# Calculated band gaps of crystals of space group P3m1

This table covers 9 crystals of space group P3m1. Its columns give the band gaps, computed with HSE06 using VASP. One point on the geometry. The structures come from an earlier relaxation with PBE+D3(BJ). The mean atomic mass is not a calculated result. It follows directly from the formula.

```
crystal	mean atomic mass (u)	band gap (eV)
HfPt2Te5Se	143	0.000
TiPt2Te5Se	128	0.000
CuBiSe2	108	0.000
W2Se3S	106	1.338
GaIn3Te2Se2	103	0.879
HfTiPtSe6	99	0.000
BiSb2S3	91	0.157
BaGeCO	59	1.372
Al4Te2SeS	59	1.556
```

The mean atomic mass of CuBiSe2 is 108 u. That of W2Se3S is 106 u, nearly the same. But their band gap values, 0.000 eV and 1.338 eV, are clearly apart. Now compare the mean atomic mass with the band gap. Crystals whose mean atomic mass is higher mostly have a smaller band gap. This is a tendency, not a strict rule. Compare W2Se3S with HfTiPtSe6. The mean atomic mass is 106 u for W2Se3S and 99 u for HfTiPtSe6. The band gap is 1.338 eV for W2Se3S and 0.000 eV for HfTiPtSe6. So here the trend breaks, since the band gap of W2Se3S is larger. Look at the 3 crystals that contain platinum. On average their band gap is 0.000 eV. For the rest it is 0.884 eV.